The following table gives calculated values for 8 single layers: the mean nearest-neighbour distance, work function and density of states near the Fermi level, obtained with WC in SIESTA.

| crystal | mean nearest-neighbour distance (Å) | work function (eV) | DOS within 0.2 eV of the Fermi level (states/eV per atom) |
|---|---|---|---|
| CrCuO4 | 1.8330 | 7.1 | 0.4 |
| YF | 2.3550 | 3.1 | 1.8 |
| FeCl2 | 2.4390 | 5.4 | 0.7 |
| NbSnS4 | 2.5060 | 6.2 | 0.6 |
| FeBr2 | 2.5894 | 5.1 | 0.9 |
| TaSe2 | 2.6036 | 4.8 | 0.6 |
| HfSnSe4 | 2.6909 | 5.9 | 0.2 |
| FeI2 | 2.7952 | 4.8 | 1.0 |

On the whole, the work function and the density of states near the Fermi level move in opposite directions: where the work function is larger, the density of states near the Fermi level is mostly lower. Not every pair follows the tendency. FeCl2 has the larger work function (5.4 eV, compared with 4.8 eV for TaSe2), yet its density of states near the Fermi level is higher (0.7 states/eV per atom, compared with 0.6 states/eV per atom). No crystal in the table has a work function above that of CrCuO4, which is 7.1 eV, and none has one below that of YF, which is 3.1 eV.